For 10 crystals that contain silicon, the table reports the volume per atom and density as calculated with r2SCAN in VASP. The formula of each crystal fixes its mean atomic mass, so this column is not a calculated result.

```
crystal      structure  volume per atom (Å³)  mean atomic mass (u)  density (g/cm³)
Si3Ge5Sn2           C2                23.914                 68.48              4.8
NiRuSi           P-62m                12.167                 62.62              8.5
Si3Ge4Sn            Pm                22.948                 61.69              4.5
ZrVPd2Si4         Pmmm                14.469                 58.42              6.7
CoNi3Si2        Pmc2_1                10.579                 48.53              7.6
WSiGeO6             P2                15.924                 42.28              4.4
CoNi3RuSi10       Imm2                13.174                 41.13              5.2
Cr5SiB2         I4/mcm                 9.940                 38.71              6.5
Ti2NbVSi8         C222                13.749                 38.69              4.7
Co3Ni2Si10        C2/m                12.604                 38.34              5.1
```

The density and the volume per atom mostly run in opposite directions: a higher density usually comes with a smaller volume per atom. Against the trend, the volume per atom of ZrVPd2Si4 is larger than that of Co3Ni2Si10, 14.469 Å³ against 12.604 Å³, although its density is higher, 6.7 g/cm³ against 5.1 g/cm³.

In ZrVPd2Si4 each atom takes up more room than in Co3Ni2Si10, but the atoms of ZrVPd2Si4 are heavier on average (58.42 u against 38.34 u). This makes ZrVPd2Si4 the denser crystal. Si3Ge5Sn2 shows the largest volume per atom in the table, at 23.914 Å³, while Cr5SiB2 shows the smallest volume per atom, at 9.940 Å³.